We calculated the volume per atom, Fermi velocity, density and density of states near the Fermi level of 11 crystals of two elements with r2SCAN+rVV10, using VASP. The results are collected in the table.

| crystal | structure | volume per atom (Å³) | mean Fermi velocity (×10⁵ m/s) | density (g/cm³) | DOS within 0.2 eV of the Fermi level (states/eV per atom) |
|---|---|---|---|---|---|
| TiRh | P4/mmm | 14.666 | 3.73 | 8.54 | 1.148 |
| HgCl | CsCl type | 22.912 | 3.95 | 8.55 | 0.880 |
| PtRu3 | Pmm2 | 13.858 | 4.08 | 14.93 | 1.022 |
| AlW3 | Immm | 15.511 | 4.27 | 15.48 | 0.609 |
| TaRu | P4/mmm | 15.698 | 5.15 | 14.92 | 0.915 |
| Hf2Au | I4/mmm | 20.016 | 5.55 | 15.32 | 0.305 |
| HS | zinc blende | 10.518 | 6.87 | 2.61 | 0.492 |
| Cu2Pd | I4/mmm | 12.538 | 9.14 | 10.31 | 0.255 |
| InTe | rock salt | 29.761 | 9.61 | 6.76 | 0.473 |
| GaCu2 | I4/mmm | 12.389 | 11.32 | 8.79 | 0.235 |
| BP | WC type | 10.329 | 16.27 | 3.36 | 0.274 |

The density of states near the Fermi level and the Fermi velocity mostly moved in opposite directions: where the density of states near the Fermi level was higher, the Fermi velocity was usually lower. An exception to this was found in PtRu3 compared with HgCl: 1.022 states/eV per atom against 0.880 states/eV per atom for the density of states near the Fermi level, which is higher for PtRu3, but 4.08 ×10⁵ m/s against 3.95 ×10⁵ m/s for the Fermi velocity, which is higher for PtRu3. The density of states near the Fermi level ranged from 0.235 states/eV per atom for GaCu2 to 1.148 states/eV per atom for TiRh.